Table: formation energy, mean nearest-neighbour distance and density of states near the Fermi level of crystals of space group Cmmm

I've put the formation energy, mean nearest-neighbour distance and density of states near the Fermi level of 12 crystals of space group Cmmm into the table below. The figures come from PBE calculations run in VASP 6.6.1.

| crystal | formation energy (eV/atom) | mean nearest-neighbour distance (Å) | DOS within 0.2 eV of the Fermi level (states/eV per atom) |
|---|---|---|---|
| TaAl | −0.2285 | 2.8274 | 0.36 |
| TaAl4W | 0.0123 | 2.7394 | 0.82 |
| ReMo | 0.0972 | 2.7128 | 0.93 |
| TiTa2NbRu4 | −0.3931 | 2.7009 | 0.92 |
| RuOs | 0.6079 | 2.6814 | 1.36 |
| VMo | −0.0981 | 2.6327 | 0.88 |
| GeSnSe4 | −0.0220 | 2.6326 | 0.45 |
| Al3Rh2Ru | −0.9811 | 2.5813 | 0.22 |
| MnFe6Pt | 0.0013 | 2.4772 | 0.99 |
| CoCu | 0.1856 | 2.4465 | 0.99 |
| NbVS4 | −0.8082 | 2.3736 | 0.70 |
| VFeO4 | −1.7830 | 1.8821 | 0.61 |

Broadly, the higher the formation energy, the higher the density of states near the Fermi level, though the rule is not strict. Take GeSnSe4 and TiTa2NbRu4, which do not fit: the formation energy of GeSnSe4 is higher (−0.0220 eV/atom, against −0.3931 eV/atom for TiTa2NbRu4), whilst its density of states near the Fermi level is lower (0.45 states/eV per atom, against 0.92 states/eV per atom). The density of states near the Fermi level ranges from 0.22 states/eV per atom for Al3Rh2Ru up to 1.36 states/eV per atom for RuOs.